Below are the effective hole mass, band gap and effective electron mass of 9 crystals that contain selenium. None of these values is measured: each was calculated with mBJ, using VASP 6.6.1. The geometries come from an earlier relaxation with PBE+D3(BJ).

| crystal | hole mass (mₑ) | band gap (eV) | electron mass (mₑ) |
|---|---|---|---|
| Sn2Se3S (P3m1) | 0.794 | 1.1 | 0.4 |
| As2SeSI2 (Pmn2_1) | 0.702 | 1.5 | 0.3 |
| Sb2Se3 (Pnma) | 0.492 | 1.2 | 0.5 |
| Ga2SeS (P6_3mc) | 0.484 | 2.0 | 0.6 |
| Al2TeSe (R3m) | 0.446 | 1.5 | 0.4 |
| Hf2SeS3 (P3m1) | 0.406 | 1.2 | 0.7 |
| BiSbTeSeS (R3m) | 0.274 | 1.0 | 0.2 |
| In2TeSe (R3m) | 0.225 | 0.7 | 0.1 |
| BiSbTeSe2 (R3m) | 0.153 | 0.7 | 0.1 |

Averaged over the 4 crystals that contain tellurium, the band gap is 1.0 eV. The remaining crystals average 1.4 eV. The band gap and the effective electron mass broadly move together. A crystal with a larger band gap will usually have a larger effective electron mass, though not always. As2SeSI2 and Sb2Se3 go against this tendency. The band gap is larger for As2SeSI2 (1.5 eV) than for Sb2Se3 (1.2 eV), whereas the effective electron mass of As2SeSI2, 0.3 mₑ, is smaller than that of Sb2Se3, 0.5 mₑ.